We ran PBE in CP2K 2026.2 on 10 films with (10-11) faces. What came out is the work function and density of states near the Fermi level you see in the table. We didn't relax the structures in this step. They'd been relaxed with PBEsol before.

```
crystal         crystal structure                     film  work function (eV)  DOS within 0.2 eV of the Fermi level (states/eV per atom)
Pd2Pt3(10-11)                R-3m                    7.1 Å               5.317                                                        1.8
PdIr(10-11)                  R-3m                    4.7 Å               5.246                                                        1.4
Ni2Cu3(10-11)                R-3m                    4.3 Å               4.779                                                        1.1
NiCu4(10-11)                 R-3m                    6.5 Å               4.625                                                        0.6
PtTe(10-11)                  R-3m                   10.1 Å               4.672                                                        0.6
Ta2VN3(10-11)               P-62m                    9.6 Å               3.842                                                        0.4
Sn4As3(10-11)                R-3m                   10.6 Å               4.390                                                        0.4
MgAl2B6(10-11)                  –  12 Å, Mg at the surface               4.014                                                        0.3
MnAl2B6(10-11)                  –  12 Å, Mn at the surface               4.564                                                        0.2
ZrAl2B6(10-11)                  –  12 Å, Zr at the surface               3.871                                                        0.2
```

Put the work function next to the density of states near the Fermi level. Mostly, when one goes up, so does the other. Here's an exception. The work function of MnAl2B6(10-11), 4.564 eV, is larger than the 3.842 eV of Ta2VN3(10-11). Even so, the density of states near the Fermi level of MnAl2B6(10-11) is lower: 0.2 states/eV per atom, where Ta2VN3(10-11) has 0.4 states/eV per atom.